### Calculated surface energy and electron affinity of films that contain sulfur

The table lists the surface energy and electron affinity of 14 films that contain sulfur, calculated with PBEsol in GPAW.

```
crystal           crystal structure    film  surface energy (J/m²)  electron affinity (eV)
BaS(110)                  rock salt   6.8 Å                   0.79                    2.36
NaBS2(010)                   P2_1/c   8.2 Å                   0.42                    3.01
BaS2(001)                      Cmcm   9.0 Å                   0.38                    3.08
Be2CdHgS4(11-20)               P3m1   3.7 Å                   0.33                    3.45
ZrS2(010)                    P2_1/c   6.3 Å                   1.06                    3.56
Pb3Se2S(11-20)                P-3m1   8.5 Å                   0.36                    3.59
CdZnS2(11-20)                  P3m1   5.9 Å                   0.42                    3.85
Pb2TeS(010)                    C2/m  11.0 Å                   0.48                    4.19
Ag2S(010)                      Cmcm   6.9 Å                   0.23                    4.24
CdPbS2(10-10)                  R-3m   6.9 Å                   0.51                    4.35
CdS(110)                zinc blende  10.3 Å                   0.44                    4.41
Cd3Se2S(10-10)                P-3m1   3.4 Å                   0.40                    4.57
Ir2SbAsS2(001)                 P2_1  11.8 Å                   1.40                    4.60
SnS2(110)                     I-42d   9.7 Å                   0.60                    4.98
```

In this set, the electron affinity does not follow the surface energy in any clear way. The surface energy is highest for Ir2SbAsS2(001) and lowest for Ag2S(010), with values of 1.40 J/m² and 0.23 J/m².